Table of defect formation energy and outward shift of the neighbours: point defects in crystals that contain oxygen

We calculated the defect formation energy and outward shift of the neighbours of 10 point defects in crystals that contain oxygen with MACE-MPA-0 in MACE and give the results in the table.

| crystal | crystal structure | defect | defect formation energy (eV) | mean outward shift of neighbours (Å) |
|---|---|---|---|---|
| GaInCuO4 | R3m | O vacancy (next to 1 Ga), cell of 27 atoms | 3.05 | 0.43 |
| Mg3Zn4CdO8 | Pm | Mg vacancy (site 2 of 3), cell of 31 atoms | 6.64 | 0.33 |
| HfZn2SnO6 | R3 | Sn-on-Zn antisite (site 2 of 2), cell of 40 atoms | 1.83 | 0.29 |
| Al4Bi2O9 | Pbam | Bi vacancy, cell of 29 atoms | 6.55 | 0.22 |
| Hf2SiGeO8 | I-4m2 | Hf vacancy (site 2 of 2), cell of 47 atoms | 18.06 | 0.15 |
| HfTiO4 | P2_12_12 | Hf-on-Ti antisite, cell of 24 atoms | -1.66 | 0.08 |
| Ir3SnO8 | P2/m | Sn-on-Ir antisite (site 2 of 2), cell of 24 atoms | -2.28 | 0.06 |
| Sr2LaRuO6 | R-3 | La-on-Sr antisite, cell of 30 atoms | -1.83 | -0.11 |
| Sc2GaInO6 | R3 | Ga-on-In antisite, cell of 40 atoms | -0.55 | -0.12 |
| Be2Al3GaO8 | Pm | O vacancy (site 6 of 8), cell of 41 atoms | 7.44 | -0.14 |

The outward shift of the neighbours is largest for the O vacancy in GaInCuO4 (0.43 Å) and smallest for the O vacancy in Be2Al3GaO8 (-0.14 Å). Knowing the outward shift of the neighbours of a crystal in this set says little about its defect formation energy. All defects here are neutral. Their energies refer to atoms exchanged with the pure elements.